The table below lists the density and elastic constant C33 of 11 crystals that contain cadmium. All values were calculated with MACE-MPA-0 in MACE.

```
crystal         structure  density (g/cm³)  C33 (GPa)
HfIn2CdO6           P-6m2             7.06         70
Cd4Bi2O            I4/mmm             8.68        105
MgCdO2              P-4m2             4.84        122
BaCaCd2O4          P4/mmm             5.85        124
Li2Mn3CdO8           R-3m             4.20        128
CdSiSeC              P3m1             4.83        134
HfCdB2O6              R-3             6.05        147
Zn2Cd2GeSn3O12         R3             6.60        147
Mn3Cd2O5           I4/mmm             6.24        197
AlIn3Cd2O8           R-3m             6.37        217
Mg5Cd2O7             R-3m             5.06        280
```

The highest elastic constant C33 in the table belongs to Mg5Cd2O7 (280 GPa). The lowest elastic constant C33 belongs to HfIn2CdO6 (70 GPa). Knowing the density of a crystal here tells one little about its elastic constant C33.